## Calculated minimum direct gap, elastic constant C11, volume per atom and bulk modulus of crystals that contain oxygen

This table holds calculated minimum direct gap, elastic constant C11, volume per atom and bulk modulus for 15 crystals that contain oxygen. The calculations used vdW-DF-cx as implemented in SIESTA 5.4.2.

\begin{tabular}{lrrrrr}
\hline
crystal & structure & minimum direct gap (eV) & C11 (GPa) & volume per atom (Å³) & bulk modulus (GPa) \\
\hline
Ba2CuO2F & R-3m & 2.4 & 78.5 & 21.5 & 46.51 \\
LiBiSO & P4/nmm & 1.5 & 144.7 & 16.7 & 71.64 \\
GePbO2 & P4mm & 1.6 & 89.7 & 16.3 & 48.79 \\
GeSnO2 & P4mm & 1.7 & 99.2 & 16.0 & 42.91 \\
TiPbSO2 & P4/mmm & 0.3 & 284.8 & 15.2 & 130.96 \\
KLaSn2O6 & P4/mmm & 1.3 & 286.0 & 13.8 & 148.04 \\
CuScO2 & R-3m & 2.3 & 214.0 & 12.7 & 144.89 \\
ZnO & zinc blende & 0.8 & 198.3 & 12.1 & 169.20 \\
ZrO2 & P4\_2/nmc & 4.0 & 372.1 & 11.2 & 202.48 \\
HfO2 & P4\_2/nmc & 4.7 & 404.6 & 11.0 & 219.52 \\
ZrO2 & fluorite & 3.7 & 547.2 & 11.0 & 255.92 \\
Li2TaSbO6 & R3 & 3.0 & 243.0 & 10.7 & 132.95 \\
LiNbO3 & R3c & 3.4 & 199.3 & 10.7 & 115.63 \\
TiO2 & rutile & 1.8 & 259.2 & 10.4 & 223.95 \\
TiO2 & fluorite & 1.8 & 622.5 & 9.2 & 263.92 \\
\hline
\end{tabular}

Range of the bulk modulus: from 42.91 GPa for GeSnO2 to 263.92 GPa for TiO2 (fluorite). A higher bulk modulus mostly goes with a higher elastic constant C11 in this table.

ZnO has a higher bulk modulus than TiPbSO2 (169.20 GPa against 130.96 GPa). Its elastic constant C11 is nevertheless lower: 198.3 GPa against 284.8 GPa. Averaged over the 3 crystals that contain titanium, the bulk modulus is 206.28 GPa. Averaged over the others, it is 133.21 GPa. Calculations of this kind say nothing about synthesis. Some of the crystals listed exist only on paper.